Mean nearest-neighbour distance and formation energy computed for crystals of space group P-6m2

The table lists mean nearest-neighbour distance and formation energy for 10 crystals of space group P-6m2, calculated with PBEsol in VASP 6.6.1. Mean atomic masses follow from the formulas, not from the calculations.

```
crystal    mean nearest-neighbour distance (Å)  formation energy (eV/atom)  mean atomic mass (u)
Y2Al3Cd3                                2.8626                        0.06                  74.5
Fe4Te3Se                                2.5059                       −0.02                  85.6
HfW4C5                                  2.1905                       −0.20                  97.4
Al5W2N7                                 2.0830                       −0.68                  42.9
Zr4ZnGeC2                               2.4434                       −0.73                  65.9
MgBe7                                   2.2737                        0.26                  10.9
LaMgGa                                  2.9619                       −0.37                  77.6
Mg14AgSb                                3.0857                       −0.05                  35.6
AlAu2Sn                                 2.7083                       −0.25                 134.9
Zr2CN                                   2.2845                       −1.32                  52.1
```

The largest mean nearest-neighbour distance belongs to Mg14AgSb, at 3.0857 Å. The smallest mean nearest-neighbour distance belongs to Al5W2N7, at 2.0830 Å. These entries show no clear dependence of the formation energy on the mean nearest-neighbour distance. The mean nearest-neighbour distance hardly separates MgBe7 (2.2737 Å) from Zr2CN (2.2845 Å), while the formation energy does, at 0.26 eV/atom and −1.32 eV/atom.